**Density, volume per atom and band gap in crystals of space group P6_322, calculated values**

Listed below are 8 crystals of space group P6_322 with their density, volume per atom and band gap, all calculated in VASP with PBEsol.

```
crystal   density (g/cm³)  volume per atom (Å³)  band gap (eV)
Ni3N                8.303                   9.5          0.000
TaAl5               5.466                  16.0          0.000
CO2                 2.781                   8.8          5.530
SnO2                3.482                  24.0          2.032
GeO2                3.292                  17.6          3.293
Ca2ZnTe3            5.053                  28.9          0.000
SiO2                2.078                  16.0          5.514
Cu5W               11.367                  12.2          0.000
```

Where the density is higher, the band gap is usually smaller. One exception is CO2. It has a higher density than SiO2, 2.781 g/cm³ against 2.078 g/cm³, but a larger band gap, 5.530 eV against 5.514 eV. For the 4 crystals that contain oxygen, the mean band gap comes to 4.092 eV. For the others it comes to 0.000 eV.

Band gaps calculated with PBEsol are usually smaller than measured ones.